Each row of the table is one of 7 crystals of space group P3m1 that contain lead. The columns hold formation energy and lattice parameter a, and these were computed in CP2K with PBE+D3(BJ).

```
crystal      formation energy (eV/atom)  a (Å)
GePb3C2                          1.2477  3.951
SiGe4Pb3                         0.3068  4.370
Ge3Pb                            0.2155  4.244
GePbAs2                          0.1334  3.997
HgPbSe2                         -0.2031  4.380
ZnPbNCl                         -0.2066  3.612
MgPb5Te3Se3                     -0.3881  4.358
```

Put the formation energy column next to the lattice parameter a column and no pattern appears. In this set there is no clear link between them. Of the crystals in the table, 4 contain germanium. These have a mean formation energy of 0.4758 eV/atom. The other crystals have a mean of -0.2659 eV/atom.